The density and volume per atom of crystals of space group F-43m

The table lists the density and volume per atom of 15 crystals of space group F-43m, calculated with PBE in CP2K.

| crystal | density (g/cm³) | volume per atom (Å³) |
|---|---|---|
| SnTeS | 5.124 | 30.073 |
| Ga2AsP | 4.537 | 22.447 |
| LuYMgOs | 9.232 | 21.512 |
| ZnSO4 | 2.180 | 20.498 |
| Mg2CuGe | 4.319 | 17.759 |
| MgTaZnRe | 11.629 | 16.308 |
| TiV4Mo | 6.613 | 14.546 |
| ZnNiAuPt | 14.757 | 14.519 |
| BaTaSbO6 | 6.854 | 14.430 |
| HfMoPbO6 | 7.465 | 14.278 |
| SrTaSbO6 | 6.366 | 14.096 |
| BaNaTiBiO6 | 6.084 | 14.007 |
| CaTaSbO6 | 5.858 | 13.820 |
| BaSrHfTiO6 | 6.705 | 13.555 |
| KLaHfTiO6 | 6.399 | 12.983 |

No consistent trend connects the density with the volume per atom in this table. Density follows from two quantities, the mean atomic mass and the volume per atom, as their quotient. Using u for mass and Å³ for volume, a factor of 1.6605 gives the value in g/cm³.

Such calculations leave open whether each of these crystals can be synthesized. Some of them have been described only theoretically.